**Crystals of space group P2_1/c that contain oxygen: formation energy and maximum atomic spin moment**

We calculated the formation energy and maximum atomic spin moment of 16 crystals of space group P2_1/c that contain oxygen with PBE, using VASP, and the results are listed below.

| crystal | formation energy (eV/atom) | max. spin moment of an atom (μB) |
|---|---|---|
| MnSe2O6 | −1.088 | 2.717 |
| CrSe2O6 | −1.121 | 1.986 |
| Na2CuC2O6 | −1.478 | 0.573 |
| Na2CuGe2O6 | −1.528 | 0.581 |
| TaRuO4 | −1.798 | 0.755 |
| TiRuO4 | −1.817 | 0.468 |
| NbMoO4 | −2.039 | 2.142 |
| VMnO4 | −2.043 | 3.048 |
| LiMoP2O8 | −2.103 | 0.849 |
| Na2CuSi2O6 | −2.129 | 0.596 |
| VWO4 | −2.139 | 1.830 |
| TaFeO4 | −2.146 | 3.834 |
| VO2 | −2.274 | 1.053 |
| Ca2VSbO6 | −2.371 | 1.487 |
| La2NiSnO6 | −2.383 | 1.557 |
| Y2TiNiO6 | −2.890 | 1.529 |

MnSe2O6 comes out on top in formation energy, at −1.088 eV/atom, while Y2TiNiO6 sits at the bottom with −2.890 eV/atom. Knowing the formation energy of one of these crystals tells you little about its maximum atomic spin moment. Compare VWO4 and TaFeO4. Their formation energy is close (−2.139 eV/atom versus −2.146 eV/atom), while their maximum atomic spin moment is not (1.830 μB versus 3.834 μB).